Here are 7 crystals that contain titanium, each with its maximum zone-centre phonon frequency without LO shift, effective hole mass and minimum optical phonon frequency. None of these numbers is measured. They come from r2SCAN calculations that I ran in VASP 6.6.1.

```
crystal	structure	max. phonon at Γ, no LO shift (cm⁻¹)	hole mass (mₑ)	min. optical phonon at Γ (cm⁻¹)
PbTiO3	P4mm	710.5	0.5	97
BaSrTiSnO6	Pmmm	767.5	1.2	-223
TiSiC2	P-4m2	773.7	1.2	272
MgTiO3	R3m	735.9	1.5	-93
TiNiSi	half-Heusler	341.8	1.0	302
ZrTiO4	Cmmm	797.3	2.0	-165
TiO2	fluorite	592.3	0.6	104
```

The largest effective hole mass in the table belongs to ZrTiO4, at 2.0 mₑ, and the smallest to PbTiO3, at 0.5 mₑ. Crystals with a larger effective hole mass mostly turn out to have a higher maximum zone-centre phonon frequency without LO shift as well. TiNiSi and PbTiO3 break the pattern. With 1.0 mₑ, TiNiSi has the larger effective hole mass (against 0.5 mₑ for PbTiO3), while its maximum zone-centre phonon frequency without LO shift of 341.8 cm⁻¹ is lower than the 710.5 cm⁻¹ of PbTiO3. Where the table shows a negative phonon frequency, the value is in fact imaginary, which signals that the structure cannot remain stable in this form.